## Table of layer spacing, mean nearest-neighbour distance and energy above the bulk for sheets that contain platinum

Below are 9 sheets that contain platinum with their layer spacing, mean nearest-neighbour distance and energy above the bulk. The values come from calculations with PET-OMat-S+D3(BJ), run in UPET 0.3.1.

```
crystal         form  layer spacing (Å)  mean nearest-neighbour distance (Å)  energy above the bulk (J/m²)
PtO2        2 layers              4.254                                 2.05                           0.5
PtS2        2 layers              4.763                                 2.39                           0.6
Pt4SeS7     2 layers              4.803                                 2.40                           0.6
Pt3SnS8     2 layers              5.024                                 2.41                           0.5
HfPtS4      2 layers              5.711                                 2.43                           0.4
Pt3Se5S     2 layers              4.981                                 2.47                           0.7
PtSnSe3S    4 layers              5.360                                 2.51                           0.5
PtSn2Se4S2  2 layers              5.683                                 2.55                           0.4
TiPtSnSe6   3 layers              5.752                                 2.55                           0.5
```

Crystals with a larger mean nearest-neighbour distance mostly have a larger layer spacing too. This does not hold for PtSnSe3S and HfPtS4. PtSnSe3S has the larger mean nearest-neighbour distance of the two, 2.51 Å against 2.43 Å. Its layer spacing of 5.360 Å is smaller than the 5.711 Å of HfPtS4.